Calculated minimum direct gap and effective hole mass for crystals of four elements

The minimum direct gap and effective hole mass shown for the following 15 crystals of four elements were obtained by calculation, with rSCAN as the method and GPAW 26.7.0 as the code. All geometries had been relaxed with PBEsol prior to the calculations reported here.

```
crystal	structure	minimum direct gap (eV)	hole mass (mₑ)
HfSi2SnO8	I-4m2	3.64	2.3
YGa4BN6	P3m1	2.17	1.1
Al4TeSeS2	Pm	1.94	1.0
Ga4TeSeS2	Pm	1.84	0.7
AlGa2BN4	P-42m	3.52	0.6
Al2GaInN4	P-42m	2.45	0.5
BeCdSeS	P3m1	2.40	0.5
ZrHfPb2O6	Fm-3m	2.87	0.5
AlBPN	P3m1	1.70	0.4
K2CuAsCl6	Fm-3m	1.84	0.4
Al2GaP2N	I-4m2	0.80	0.3
Al2GaAsP2	I-4m2	2.04	0.3
AlGaSbAs	P3m1	0.70	0.2
AlGa2Sb2P	I-4m2	0.96	0.2
AlGaInAs3	Imm2	0.97	0.1
```

The largest effective hole mass in the table belongs to HfSi2SnO8, at 2.3 mₑ, and the smallest to AlGaInAs3, at 0.1 mₑ. As a rule, the minimum direct gap is larger where the effective hole mass is larger, though the trend is not strict. The trend does not hold for Al4TeSeS2 and Al2GaInN4. Although Al4TeSeS2 has a larger effective hole mass (1.0 mₑ versus 0.5 mₑ), its minimum direct gap is smaller, at 1.94 eV compared with 2.45 eV. On average, the effective hole mass is 0.4 mₑ for the 9 crystals that contain aluminium, and 0.9 mₑ for the rest.